The following table collects mean nearest-neighbour distance and shear modulus for 17 crystals that contain hafnium. These are calculated values, obtained with PET-OMat-S using UPET.

| crystal | structure | mean nearest-neighbour distance (Å) | shear modulus (GPa) |
|---|---|---|---|
| HfWTe8 | P422 | 2.8747 | 15 |
| Hf2GeSn | R3m | 2.7765 | 19 |
| Hf2NiCu | Amm2 | 2.6502 | 39 |
| Hf2Fe8WMo | P3m1 | 2.5091 | 64 |
| HfNiSi4 | R-3m | 2.3938 | 64 |
| HfNiPb | half-Heusler | 2.6856 | 66 |
| Hf2CoNi3Si4 | Cm | 2.3779 | 70 |
| Hf4Sn2CN | P-3m1 | 2.4619 | 77 |
| HfVW2Si4 | Pm | 2.4941 | 90 |
| Hf4CoIr7 | C2/m | 2.6712 | 92 |
| HfTi2TaO8 | Pmmm | 2.0125 | 95 |
| HfWO4 | P4/nmm | 2.1896 | 131 |
| ZrHf5N6 | P-3m1 | 2.2615 | 135 |
| ZrHfN2 | Fdd2 | 2.2695 | 142 |
| ZrHf3N4 | Imm2 | 2.2686 | 144 |
| Hf2TiC3 | P-3m1 | 2.2633 | 164 |
| HfTaNb2N4 | P3m1 | 2.2219 | 164 |

- There is a tendency in the table for the mean nearest-neighbour distance to be smaller where the shear modulus is higher.
- We should not read too much into this tendency. For Hf4CoIr7 the shear modulus is 92 GPa and for HfNiSi4 it is 64 GPa, so Hf4CoIr7 has the higher shear modulus. Its mean nearest-neighbour distance, however, is larger, at 2.6712 Å against 2.3938 Å.
- ZrHf3N4 and HfTi2TaO8 also go against the tendency. ZrHf3N4 has the higher shear modulus of the two, 144 GPa compared with 95 GPa, but its mean nearest-neighbour distance of 2.2686 Å is larger than the 2.0125 Å of HfTi2TaO8.
- The mean shear modulus is 140 GPa for the 3 crystals that contain zirconium, and 82 GPa for those that do not.